For 12 crystals of space group I2_12_12_1 that contain phosphorus, the lattice parameter b, density and lattice parameter c were calculated with PET-OMAD-S in UPET, and the results are collected in the following table.

```
crystal	b (Å)	density (g/cm³)	c (Å)
CaSiAsP	6.71	3.25	7.9500
AlGaAsP	5.56	3.91	11.1161
ZnSnAsP	5.74	5.10	11.5372
MgSiAsP	5.87	2.99	10.3680
ZnGeAsP	5.56	4.82	10.9613
CdAsP	7.53	5.21	8.1363
GaInAsP	5.75	5.03	11.5946
ZnPbAsP	5.82	6.33	11.8355
MgGeAsP	5.91	3.63	10.8409
CdSnAsP	6.02	5.29	11.8092
CdSiAsP	5.81	4.60	10.7295
ZnSiAsP	5.49	4.14	10.6938
```

- The highest density in the table is found for ZnPbAsP (6.33 g/cm³), and the lowest density for MgSiAsP (2.99 g/cm³).
- As a rule, though not without exceptions, the crystals with the larger lattice parameters c are also those with the higher densities.
- The tendency does not hold for AlGaAsP and CdAsP. Here AlGaAsP has the larger lattice parameter c (11.1161 Å, against 8.1363 Å for CdAsP), but its density, 3.91 g/cm³, is lower than the 5.21 g/cm³ found for CdAsP.
- A mean density of 3.75 g/cm³ is obtained for the 4 crystals that contain silicon, as compared with 4.92 g/cm³ for the others.
- In the series ZnSiAsP 4.14 g/cm³, ZnGeAsP 4.82 g/cm³, ZnSnAsP 5.10 g/cm³, ZnPbAsP 6.33 g/cm³, in which a single element is replaced by the next one down its group, the density rises at each step.